### Calculated outward shift of the neighbours and maximum shift of a host atom of point defects in crystals that contain gallium

We computed the outward shift of the neighbours and maximum shift of a host atom of 9 point defects in crystals that contain gallium with MACE-MPA-0 in MACE 0.3.16. The values are listed below.

| crystal | crystal structure | defect | mean outward shift of neighbours (Å) | max. shift of a host atom (Å) |
|---|---|---|---|---|
| GaIn4SbAs4 | R3m | As vacancy (site 3 of 4), cell of 29 atoms | -0.5 | 0.67 |
| Al2Ga4InSb7 | Cm | Ga vacancy (site 4 of 4), cell of 27 atoms | -0.3 | 0.31 |
| GaInP2 | P3m1 | In vacancy, cell of 35 atoms | -0.2 | 0.29 |
| AlGa2As3 | Cm | Al vacancy (site 1 of 2), cell of 23 atoms | -0.2 | 0.26 |
| Ga5CuSe8 | P-42m | Cu-on-Ga antisite (site 2 of 2), cell of 28 atoms | 0.0 | 0.08 |
| AlGa4As5 | Imm2 | Ga-on-As antisite (next to 4 Ga), cell of 30 atoms | 0.0 | 0.03 |
| YSc4GaN6 | P2/m | Y-on-Sc antisite (site 1 of 2), cell of 24 atoms | 0.1 | 0.19 |
| GaBSbAs | R3m | Sb-on-Ga antisite, cell of 28 atoms | 0.2 | 0.20 |
| GaAl3N4 | Pm | Ga vacancy, cell of 31 atoms | 0.2 | 0.23 |

At the two ends of the range in maximum shift of a host atom are the As vacancy in GaIn4SbAs4, with 0.67 Å, and the Ga-on-As antisite in AlGa4As5, with 0.03 Å. Looking down the table, one sees that the maximum shift of a host atom mostly runs opposite to the outward shift of the neighbours: crystals with a larger outward shift of the neighbours usually have a smaller maximum shift of a host atom. The Sb-on-Ga antisite in GaBSbAs is an exception to this trend: its outward shift of the neighbours is larger than that of the Ga-on-As antisite in AlGa4As5 (0.2 Å against 0.0 Å), yet its maximum shift of a host atom is larger (0.20 Å against 0.03 Å).